## Results for films with (010) faces: ionisation energy and surface energy

Below are 13 films with (010) faces. Their ionisation energy and surface energy come from calculations with PBE, run in Quantum ESPRESSO.

```
crystal	crystal structure	film	ionisation energy (eV)	surface energy (J/m²)
HfTiO4(010)	Pc	15.0 Å	7.2	1.286
GeSnO4(010)	Cmmm	10.0 Å	7.2	0.992
ZnSiN2(010)	Pna2_1	12.6 Å	6.0	1.907
Ga2InN3(010)	Imm2	10.0 Å	5.8	1.577
Li2ScBiS4(010)	C2/m	3.8 Å	5.8	0.365
BiSeI(010)	Pnma	8.4 Å	5.7	0.183
Cd3TeSeS(010)	Cm	4.4 Å	5.7	0.195
GaInAsP(010)	Cm	4.1 Å	5.3	0.428
Au2S3(010)	Fdd2	10.8 Å	5.2	0.346
Pb6Se5S(010)	C2/m	19.7 Å	4.5	0.336
Ca4AsPI2(010)	C2/m	8.7 Å	3.9	0.648
ZrO2(010)	P2_1/c	7.9 Å	3.7	2.194
Y2Sc3N5(010)	Immm	9.4 Å	3.3	1.008
```

Although Ga2InN3(010) and BiSeI(010) agree closely in ionisation energy (5.8 eV against 5.7 eV), they differ clearly in surface energy. The values are 1.577 J/m² and 0.183 J/m². Put the ionisation energy column next to the surface energy column and no pattern appears. In this set there is no clear link between them.